### Poisson's ratio, Debye temperature, Young's modulus and mean nearest-neighbour distance of crystals of space group Cm, a worked exercise

For this exercise we take 16 crystals of space group Cm and tabulate their Poisson's ratio, Debye temperature, Young's modulus and mean nearest-neighbour distance. Every value was calculated with PET-OMAD-S, using UPET 0.3.1.

| crystal | Poisson's ratio | elastic Debye temperature (K) | Young's modulus (GPa) | mean nearest-neighbour distance (Å) |
|---|---|---|---|---|
| Zr2Hf3C2N3 | 0.23 | 549 | 387.8 | 2.26 |
| Si3Ge11 | 0.25 | 351 | 105.2 | 2.41 |
| Zr3Hf5N8 | 0.26 | 522 | 368.4 | 2.24 |
| Si4Ge5Sn | 0.27 | 347 | 97.1 | 2.42 |
| Al6As5P | 0.27 | 382 | 94.4 | 2.42 |
| Si6SnC3 | 0.28 | 558 | 162.5 | 1.93 |
| YScAl4N6 | 0.30 | 657 | 200.9 | 1.93 |
| Sc2AlGaB2N6 | 0.30 | 666 | 194.9 | 1.73 |
| Mg6Bi3Sb | 0.32 | 189 | 42.0 | 2.92 |
| Zn3CdS4 | 0.33 | 307 | 74.4 | 2.34 |
| Na2HgSnSe3S | 0.36 | 144 | 22.1 | 2.61 |
| Cd4Se3S | 0.37 | 183 | 40.5 | 2.58 |
| K3NaAg8S6 | 0.38 | 165 | 26.2 | 2.62 |
| MgZnAu2Pt8 | 0.38 | 232 | 149.4 | 2.74 |
| Si9SnC2 | 0.39 | 358 | 67.4 | 2.10 |
| CdHg3S4 | 0.39 | 163 | 38.9 | 2.53 |

- The mean nearest-neighbour distance is largest for Mg6Bi3Sb (2.92 Å) and smallest for Sc2AlGaB2N6 (1.73 Å).
- The mean nearest-neighbour distance and the Debye temperature broadly move in opposite directions: the crystals with a larger mean nearest-neighbour distance are, for the most part, those with a lower Debye temperature.
- This does not hold for every pair. Although the mean nearest-neighbour distance of MgZnAu2Pt8 (2.74 Å) is larger than that of CdHg3S4 (2.53 Å), the Debye temperature of MgZnAu2Pt8 is higher: 232 K against 163 K.
- A further case runs against the trend. For Mg6Bi3Sb the mean nearest-neighbour distance is 2.92 Å and for Na2HgSnSe3S it is 2.61 Å, so Mg6Bi3Sb has the larger mean nearest-neighbour distance. Even so, the Debye temperature of Mg6Bi3Sb, 189 K, is higher than the 144 K of Na2HgSnSe3S.